Work function, density of states near the Fermi level and surface energy across films that contain silicon

Take 10 films that contain silicon. Their work function, density of states near the Fermi level and surface energy, as listed below, were obtained from PBE calculations in GPAW 26.7.0.

| crystal | crystal structure | film | work function (eV) | DOS within 0.2 eV of the Fermi level (states/eV per atom) | surface energy (J/m²) |
|---|---|---|---|---|---|
| PdSi(001) | P2_13 | 4.9 Å | 4.64 | 0.3 | 0.58 |
| Si2Ge3Sn6Pb(100) | C2 | 19.9 Å | 4.45 | 0.2 | 0.72 |
| NiSi2(111) | fluorite | 6.3 Å | 4.55 | 0.5 | 1.03 |
| LaAu2Si2(100) | I4/mmm | 8.8 Å | 4.01 | 0.5 | 1.08 |
| CoNiSiGe(010) | P2_1/m | 4.9 Å | 4.70 | 0.6 | 1.71 |
| NiIrSiGe(100) | Pmn2_1 | 5.3 Å | 4.71 | 0.5 | 1.73 |
| TaAlSiC(11-20) | R3m | 7.6 Å | 4.07 | 0.2 | 1.80 |
| Ta2WMoSi8(010) | Cmm2 | 4.0 Å | 4.45 | 1.0 | 2.13 |
| IrSi(100) | Pnma | 13.9 Å | 4.94 | 0.6 | 2.50 |
| NbReSi(10-10) | P-62m | 5.9 Å | 4.45 | 1.0 | 2.71 |

NbReSi(10-10) has the highest surface energy here, 2.71 J/m². PdSi(001) has the lowest, 0.58 J/m². Now compare the density of states near the Fermi level with the surface energy. Crystals whose density of states near the Fermi level is higher mostly have a higher surface energy too. This is a tendency, not a strict rule. NiSi2(111) and TaAlSiC(11-20) break the pattern. The density of states near the Fermi level of NiSi2(111) is higher: 0.5 states/eV per atom against 0.2 states/eV per atom. But its surface energy is lower: 1.03 J/m² against 1.80 J/m².